### Comparing films with (001) faces by electron affinity, band gap and ionisation energy

What follows is a set of 7 films with (001) faces, with the electron affinity, band gap and ionisation energy of each worked out by calculation with rev-vdW-DF2 in CP2K 2026.2. The crystal structures had already been relaxed with PBEsol before these calculations were made.

```
crystal         crystal structure    film  electron affinity (eV)  band gap (eV)  ionisation energy (eV)
GaInO3(001)                  C2/m  11.8 Å                    6.22            0.6                    6.79
TaInSe2S2(001)             P2_1/c   6.3 Å                    4.98            0.8                    5.82
ScAlN2(001)              I4_1/amd   8.4 Å                    2.67            1.3                    4.02
Sc4InN5(001)                 I4/m   4.5 Å                    2.62            1.5                    4.12
LiAgF4(001)                P2_1/c   4.0 Å                    7.04            1.7                    8.71
TaNO(001)                    C2/m  12.8 Å                    4.58            1.7                    6.27
BaO(001)                rock salt  16.8 Å                    1.46            1.9                    3.36
```

As a loose trend, the electron affinity is larger in those crystals whose ionisation energy is higher. The trend is not without exceptions. The ionisation energy of Sc4InN5(001) is higher than that of ScAlN2(001), 4.12 eV compared with 4.02 eV, but the electron affinity of Sc4InN5(001) is smaller: 2.62 eV against 2.67 eV. For electron affinity, LiAgF4(001) sits at the upper end of the table with 7.04 eV and BaO(001) at the lower end with 1.46 eV.